### Sheets that contain hafnium compared by electron affinity and ionisation energy

We ran LDA calculations in GPAW for 8 sheets that contain hafnium, and the table gives their electron affinity and ionisation energy. The geometries were taken from an earlier relaxation with r2SCAN+D3(BJ).

| crystal | form | electron affinity (eV) | ionisation energy (eV) |
|---|---|---|---|
| Hf2TeSe2S | 2 layers | 5.2 | 5.179 |
| Zr2Hf3S10 | 2 layers | 5.6 | 6.560 |
| ZrHfSe3S | 3 layers | 5.5 | 5.887 |
| HfSe2 | 2 layers | 5.3 | 5.728 |
| HfS3 | 3 layers | 5.2 | 6.038 |
| ZrHf3Se8 | 2 layers | 5.4 | 5.736 |
| HfSn2Se5S | 2 layers | 5.8 | 6.047 |
| HfTiS4 | 2 layers | 5.9 | 6.254 |

The ionisation energy ranges from 5.179 eV for Hf2TeSe2S up to 6.560 eV for Zr2Hf3S10. There is a tendency for the ionisation energy to be higher in crystals whose electron affinity is larger. ZrHf3Se8 and HfS3 go against this. The electron affinity is 5.4 eV for ZrHf3Se8 and 5.2 eV for HfS3, while the ionisation energy is 5.736 eV for ZrHf3Se8 and 6.038 eV for HfS3, so ZrHf3Se8 has the lower ionisation energy despite its larger electron affinity. The 5 crystals that contain selenium have a mean ionisation energy of 5.715 eV. The others average 6.284 eV.